**Work function and maximum atomic spin moment across films with (100) faces that contain germanium**

The rows hold 7 films with (100) faces that contain germanium. Their work function and maximum atomic spin moment are calculated values, obtained with LDA in CP2K. Before these calculations, each structure was relaxed with PBEsol.

```
crystal	crystal structure	film	work function (eV)	max. spin moment of an atom (μB)
MnFeGe2(100)	P2_1	4.6 Å	4.700	3.030
MgMn2ZnGe2(100)	–	8 Å, Zn at the surface	4.296	3.554
MgMnGe(100)	P4/nmm	3.8 Å	4.020	3.370
CaMn2Ge2(100)	I4/mmm	3.9 Å	3.873	3.472
MgMn2InGe2(100)	–	8 Å, In at the surface	4.640	3.341
MnAlGe(100)	P4/nmm	3.8 Å	4.386	3.348
MgMn2GaGe2(100)	–	8 Å, Ga at the surface	4.579	3.446
```

Sort the rows by maximum atomic spin moment, and the work function mostly falls. MgMn2ZnGe2(100) and MgMnGe(100) go against this. MgMn2ZnGe2(100) has the larger maximum atomic spin moment (3.554 μB against 3.370 μB) but the larger work function (4.296 eV against 4.020 eV). At the top for maximum atomic spin moment stands MgMn2ZnGe2(100), with 3.554 μB. At the bottom stands MnFeGe2(100), with 3.030 μB.